### Calculated mean nearest-neighbour distance, density, formation energy and band gap of crystals of space group Cm that contain oxygen

Calculations with PBEsol in VASP gave the mean nearest-neighbour distance, density, formation energy and band gap listed here for 9 crystals of space group Cm that contain oxygen.

```
crystal         mean nearest-neighbour distance (Å)  density (g/cm³)  formation energy (eV/atom)  band gap (eV)
Mg2ZrHf2TiO10                                 1.974              5.8                       -3.31           3.34
Ba2ZrHf3Sn2O12                                2.152              7.7                       -3.02           3.09
La2TaAsO8                                     1.968              7.2                       -2.81           2.20
Nb2O5                                         1.918              5.0                       -2.73           2.57
HfCdO3                                        2.098              9.2                       -2.53           2.08
La4B2N2O3                                     1.932              6.9                       -2.15           0.00
ReW3O12                                       1.843              7.0                       -2.06           0.00
Mg3MnZnCdO6                                   1.992              4.4                       -1.97           0.00
Al4B2O                                        1.860              2.3                       -0.30           0.00
```

The formation energy and the band gap tend to move in opposite directions: a higher formation energy usually goes with a smaller band gap. The tendency does not hold for Nb2O5 and La2TaAsO8. Although the formation energy of Nb2O5, -2.73 eV/atom, is higher than that of La2TaAsO8, -2.81 eV/atom, its band gap of 2.57 eV is larger than the 2.20 eV of La2TaAsO8. The mean band gap is 2.84 eV for the 3 crystals that contain hafnium and 0.80 eV for the others.

Not all crystals listed here are known to be makeable, and calculations of this kind cannot show it. Some exist only on paper.